The table lists the lattice parameter a and formation energy of 11 crystals of space group P-3m1 that contain nitrogen. All values were calculated with PET-MAD-S 1.6 in UPET 0.3.1.

```json
[
  {"crystal": "CdHgC2N4", "a (Å)": 3.6031, "formation energy (eV/atom)": 0.17},
  {"crystal": "NbMo3N4", "a (Å)": 2.8710, "formation energy (eV/atom)": -0.67},
  {"crystal": "Y2InN3", "a (Å)": 3.4216, "formation energy (eV/atom)": -1.32},
  {"crystal": "Hf2CN", "a (Å)": 3.1690, "formation energy (eV/atom)": -1.42},
  {"crystal": "InBi2N3", "a (Å)": 3.4899, "formation energy (eV/atom)": 0.57},
  {"crystal": "TaMoN2", "a (Å)": 2.8806, "formation energy (eV/atom)": -0.80},
  {"crystal": "V3WN4", "a (Å)": 2.7655, "formation energy (eV/atom)": -1.08},
  {"crystal": "ZrHfN2", "a (Å)": 3.1307, "formation energy (eV/atom)": -1.94},
  {"crystal": "HfMoN2", "a (Å)": 3.0196, "formation energy (eV/atom)": -1.00},
  {"crystal": "Hf6CN5", "a (Å)": 3.2167, "formation energy (eV/atom)": -1.80},
  {"crystal": "Ti3WN4", "a (Å)": 2.8965, "formation energy (eV/atom)": -1.40}
]
```

The lattice parameter a and the formation energy show no clear relation in this table.